For 10 point defects in crystals that contain selenium, the change in volume per atom and maximum gap near the Fermi level were calculated with r2SCAN+D3(BJ) in the unnamed code. The results follow.

```
crystal       crystal structure                      defect  change in volume (%)  max. gap near the Fermi level (eV)
InSe                        R3m  Mg-doped, cell of 28 atoms                -2.183                                0.41
Ga4Te3Se                  P-3m1   P-doped, cell of 48 atoms                -2.030                                0.46
BiSb3Te5Se                  R3m   N-doped, cell of 40 atoms                -1.862                                0.53
GaSe                      P-6m2  Cu-doped, cell of 32 atoms                -1.844                                0.82
Se                       P3_121  Sb-doped, cell of 27 atoms                -1.745                                0.36
Ga3In3Te4Se2                 Cm  Sb-doped, cell of 36 atoms                -1.329                                0.64
Ga3InTe2Se2                P3m1  Al-doped, cell of 32 atoms                -0.911                                0.91
WMoSe2S2                     Pm                    12.5% Re                -0.300                                0.79
Bi2Se3                     R-3m  Ga-doped, cell of 35 atoms                -0.057                                0.97
HfSe2                 CdI2 type   I-doped, cell of 27 atoms                 1.661                                0.90
```

- The change in volume per atom and the maximum gap near the Fermi level broadly increase together across the table.
- Sb-doped Se and P-doped Ga4Te3Se depart from this. Sb-doped Se has the larger change in volume per atom (-1.745 % against -2.030 %), yet its maximum gap near the Fermi level is smaller (0.36 eV against 0.46 eV).
- Sb-doped Ga3In3Te4Se2 and Cu-doped GaSe form a further exception. Although Sb-doped Ga3In3Te4Se2 has a larger change in volume per atom (-1.329 %, compared with -1.844 % for Cu-doped GaSe), its maximum gap near the Fermi level is smaller: 0.64 eV, compared with 0.82 eV.
- N-doped BiSb3Te5Se and Cu-doped GaSe are close in change in volume per atom, at -1.862 % and -1.844 %, yet well apart in maximum gap near the Fermi level, at 0.53 eV and 0.82 eV.
- No crystal in the table exceeds the change in volume per atom of I-doped HfSe2, which is 1.661 %. None falls below that of Mg-doped InSe, which is -2.183 %.